Crystals of space group Pnnm that contain boron: lattice parameter b and lattice parameter a

Each row of the table is one of 9 crystals of space group Pnnm that contain boron. The columns give the lattice parameter b and lattice parameter a from PBEsol calculations. VASP 6.6.1 was used for all of them.

\begin{tabular}{lrr}
\hline
crystal & b (Å) & a (Å) \\
\hline
MgBe2B2O6 & 5.111 & 4.35 \\
FeB4 & 5.264 & 4.47 \\
CoB4 & 5.306 & 4.54 \\
Mg3B2O6 & 5.378 & 4.50 \\
CrB4 & 5.449 & 4.68 \\
Pt2B & 5.592 & 4.23 \\
MgSi2B2 & 7.109 & 5.62 \\
MgB2C2 & 7.161 & 4.62 \\
MgGe2B2 & 7.237 & 5.91 \\
\hline
\end{tabular}

Of all crystals in the table, MgGe2B2 has the largest lattice parameter a, at 5.91 Å. The smallest lattice parameter a belongs to Pt2B, at 4.23 Å. Crystals with a larger lattice parameter b mostly have a larger lattice parameter a as well. This is a tendency, not a strict rule. Pt2B and CoB4 do not fit the tendency. Pt2B has a larger lattice parameter b (5.592 Å, against 5.306 Å for CoB4). Its lattice parameter a is smaller all the same (4.23 Å, against 4.54 Å). Split the table into two groups. The 5 crystals that contain magnesium average 5.00 Å in lattice parameter a. The rest average 4.48 Å. The lattice parameter b of MgB2C2 is 7.161 Å, and that of MgGe2B2 is 7.237 Å. These are close. The lattice parameter a is not: 4.62 Å for MgB2C2, 5.91 Å for MgGe2B2.